Listed below are 13 crystals that contain tungsten together with their volume per atom and maximum zone-centre phonon frequency without LO shift. These values were obtained from calculations with r2SCAN performed in VASP.

```
crystal     structure  volume per atom (Å³)  max. phonon at Γ, no LO shift (cm⁻¹)
WC             P6_3mc                 12.64                                   711
WC        zinc blende                 12.81                                   604
WSi2           I4/mmm                 13.43                                   452
WO3              Cmcm                 14.00                                  1008
CoWSi    half-Heusler                 14.02                                   334
WP             I4_1md                 14.49                                   454
Re2W             Fmmm                 15.20                                   194
TiW         CsCl type                 15.91                                   247
AgW              Cmmm                 16.55                                   171
HfWSi            P3m1                 17.75                                   435
WPb2           P6_222                 21.94                                   154
WS3         ReO3 type                 25.25                                   356
WSe3           P6/mmm                 32.17                                   265
```

On the whole, the volume per atom decreased as the maximum zone-centre phonon frequency without LO shift increased, so that crystals with a higher maximum zone-centre phonon frequency without LO shift mostly had a smaller volume per atom. This did not hold for WS3 and Re2W. The maximum zone-centre phonon frequency without LO shift of WS3, 356 cm⁻¹, exceeded that of Re2W, 194 cm⁻¹, but the volume per atom of WS3 was larger, at 25.25 Å³ against 15.20 Å³. Another exception involved WSe3 and AgW. Although WSe3 had the higher maximum zone-centre phonon frequency without LO shift, at 265 cm⁻¹ against 171 cm⁻¹ for AgW, its volume per atom of 32.17 Å³ was larger than the 16.55 Å³ found for AgW. The maximum zone-centre phonon frequency without LO shift was highest for WO3, at 1008 cm⁻¹, and lowest for WPb2, at 154 cm⁻¹.